Computed effective electron mass, effective hole mass and band gap, crystals that contain zirconium

The table lists the effective electron mass, effective hole mass and band gap of 6 crystals that contain zirconium, calculated with PW91 in SIESTA 5.4.2. The geometries used here come from an earlier relaxation with PBEsol. The mean atomic mass is given for reference. It comes from the formula, not from the calculations.

```json
[
  {"crystal": "BaZrB2O6", "structure": "R-3", "electron mass (mₑ)": 1.329, "hole mass (mₑ)": 3.3, "band gap (eV)": 4.3, "mean atomic mass (u)": 34.6},
  {"crystal": "Zr3SnO8", "structure": "R-3", "electron mass (mₑ)": 0.849, "hole mass (mₑ)": 3.5, "band gap (eV)": 3.3, "mean atomic mass (u)": 43.4},
  {"crystal": "Sr2ZrSnO6", "structure": "P4/m", "electron mass (mₑ)": 0.436, "hole mass (mₑ)": 1.2, "band gap (eV)": 3.2, "mean atomic mass (u)": 48.1},
  {"crystal": "ZrSiSn2O8", "structure": "P3m1", "electron mass (mₑ)": 0.689, "hole mass (mₑ)": 3.0, "band gap (eV)": 2.8, "mean atomic mass (u)": 40.4},
  {"crystal": "Lu2Zr2O7", "structure": "Fd-3m", "electron mass (mₑ)": 0.558, "hole mass (mₑ)": 1.2, "band gap (eV)": 2.2, "mean atomic mass (u)": 58.6},
  {"crystal": "BaZrAl2O6", "structure": "P4/mmm", "electron mass (mₑ)": 0.591, "hole mass (mₑ)": 0.8, "band gap (eV)": 1.7, "mean atomic mass (u)": 37.9}
]
```

- The effective electron mass and the effective hole mass tend to rise together. Where the effective electron mass is larger, the effective hole mass is mostly larger.
- Compare BaZrAl2O6 and Sr2ZrSnO6. The effective electron mass is 0.591 mₑ for BaZrAl2O6 and 0.436 mₑ for Sr2ZrSnO6, and the effective hole mass is 0.8 mₑ for BaZrAl2O6 and 1.2 mₑ for Sr2ZrSnO6. The crystal with the larger effective electron mass thus has the smaller effective hole mass, against the tendency.
- The extremes of effective electron mass are 1.329 mₑ for BaZrB2O6 and 0.436 mₑ for Sr2ZrSnO6.

PW91 usually gives band gaps smaller than measured values. Whether all listed crystals can be made is not established by these calculations. Some are known only on paper.